Data brief on crystals of space group R3m: minimum direct gap and formation energy

The table lists 8 crystals of space group R3m with their minimum direct gap and formation energy. I calculated all values with LDA in SIESTA 5.4.2.

```
crystal,minimum direct gap (eV),formation energy (eV/atom)
Cd2SeS,0.702,-0.61
Al2O3,4.399,-3.37
Al5As3P2,2.208,-0.53
Zn5Se2S3,1.589,-0.75
MgZn2S3,2.522,-1.04
Hg2SnPb2S5,0.500,-0.49
AlN,4.494,-1.91
NbBiC2,0.943,0.88
```

As a rule, the formation energy is lower where the minimum direct gap is larger, with some exceptions. I note an exception in Al5As3P2 and Cd2SeS. The minimum direct gap is 2.208 eV for Al5As3P2 and 0.702 eV for Cd2SeS, and the formation energy is −0.53 eV/atom and −0.61 eV/atom, so the formation energy of Al5As3P2 is higher. For formation energy, the range runs from −3.37 eV/atom for Al2O3 up to 0.88 eV/atom for NbBiC2. The 3 crystals that contain aluminium have a mean formation energy of −1.94 eV/atom. The others average −0.40 eV/atom.